The effective electron masses shown here for 11 crystals of space group Cm that contain oxygen come from LDA calculations run in CP2K 2026.2. Before these calculations, all structures were relaxed with r2SCAN. The column for mean atomic mass is derived from the formula alone.

| crystal | mean atomic mass (u) | electron mass (mₑ) |
|---|---|---|
| MgZn4CdO6 | 41.2 | 0.1 |
| Mg3Zn2CdO6 | 34.3 | 0.2 |
| Mg4ZnCdO6 | 30.9 | 0.3 |
| Mg5CdO6 | 27.5 | 0.3 |
| Mg3ScAl3In2O12 | 29.5 | 0.4 |
| Sc2Al3InCd3O12 | 38.8 | 0.4 |
| Mg3Sc2Al3InO12 | 26.2 | 0.4 |
| ScGaO3 | 32.5 | 0.4 |
| LaY5Al2O12 | 41.5 | 0.5 |
| MgZnGe2O4 | 37.4 | 0.7 |
| MgVAsO6 | 27.4 | 2.8 |

No clear relation between effective electron mass and mean atomic mass can be seen in this table. With 2.8 mₑ, MgVAsO6 has the largest effective electron mass listed, while MgZn4CdO6 has the smallest at 0.1 mₑ.

Calculations of this kind do not show whether all of these crystals can be made, and some of them exist only on paper.